**Effective electron mass and effective hole mass computed for a set of crystals of space group P3m1**

Calculations with LDA in ABINIT 10.8.3 gave the effective electron mass and effective hole mass of the 9 crystals of space group P3m1 listed here. All structures used here had been relaxed beforehand with PBEsol. The mean atomic mass followed from the formula and was not part of the calculated results.

```
crystal    mean atomic mass (u)  electron mass (mₑ)  hole mass (mₑ)
AlBN2                        16               0.496           0.857
HfSi5C6                      33               0.447           0.456
Al3AsP2                      36               0.323           0.301
ZrSi5C6                      25               0.306           0.274
ScAl2InN4                    34               0.291           0.587
YAl2InN4                     39               0.222           0.488
MgZnSeS                      50               0.163           0.487
Al4SbAs3                     57               0.129           0.252
MgZnSe2                      62               0.119           0.317
```

At 0.496 mₑ, AlBN2 showed the largest effective electron mass of the table. MgZnSe2 showed the smallest effective electron mass, at 0.119 mₑ. As a tendency, the mean atomic mass was lower for crystals with a larger effective electron mass. One exception was HfSi5C6: its effective electron mass was larger than that of ZrSi5C6 (0.447 mₑ against 0.306 mₑ), yet its mean atomic mass was higher (33 u against 25 u).